Calculated electron affinity and minimum direct gap for films that contain strontium

Below are the electron affinity and minimum direct gap of 8 films that contain strontium, each calculated with LDA using SIESTA 5.4.2. All calculations start from structures relaxed with PBE.

| crystal | crystal structure | film | electron affinity (eV) | minimum direct gap (eV) |
|---|---|---|---|---|
| SrTiNi2Sb2(11-20) | R3m | 4.3 Å | 3.15 | 0.43 |
| Sr3Ca2PbCl12(11-20) | – | 8 Å, Ca at the surface | 2.41 | 3.75 |
| Sr3Ge2PbCl12(11-20) | – | 8 Å, Ge at the surface | 3.42 | 3.04 |
| SrPbCl4(11-20) | – | 8 Å, Pb at the surface | 3.07 | 3.26 |
| SrMoO4(001) | I4_1/a | 6.1 Å | 3.42 | 3.66 |
| SrMgF4(010) | Cmc2_1 | 22.1 Å | 1.89 | 6.07 |
| Sr2H3I(11-20) | P-3m1 | 10.6 Å | 1.25 | 2.39 |
| Sr3Hg2PbCl12(11-20) | – | 8 Å, Hg at the surface | 4.03 | 2.42 |

The minimum direct gap is largest for SrMgF4(010) and smallest for SrTiNi2Sb2(11-20), at 6.07 eV and 0.43 eV respectively. Sorting by electron affinity does not bring the minimum direct gap into any recognisable order.